Using SIESTA 5.4.2 with BLYP, the maximum atomic spin moment and maximum gap near the Fermi level were calculated for 6 point defects in crystals that contain magnesium. The table shows the results. Structures were not relaxed with the method used here but earlier, with PBE.

```
crystal    crystal structure                                      defect  max. spin moment of an atom (μB)  max. gap near the Fermi level (eV)
MgZnGe2O6                 R3                  Li-doped, cell of 40 atoms                               0.1                                2.77
Ba2MgWO6               Fm-3m                Ba vacancy, cell of 29 atoms                               0.2                                2.70
MgHfAl2O6               Imm2                  Bi-doped, cell of 40 atoms                               0.4                                2.90
MgZn5O6                   Cm  Zn vacancy (site 4 of 5), cell of 23 atoms                               0.4                                1.42
LiMg6GaO8             P4/mmm                  Au-doped, cell of 32 atoms                               0.5                                0.93
Mg2SiSnN4                I-4                   C-doped, cell of 40 atoms                               0.5                                1.25
```

On the whole, the maximum atomic spin moment is smaller where the maximum gap near the Fermi level is larger. Against this tendency, Bi-doped MgHfAl2O6 has a larger maximum gap near the Fermi level than the Ba vacancy in Ba2MgWO6 (2.90 eV against 2.70 eV) and still a larger maximum atomic spin moment (0.4 μB against 0.2 μB).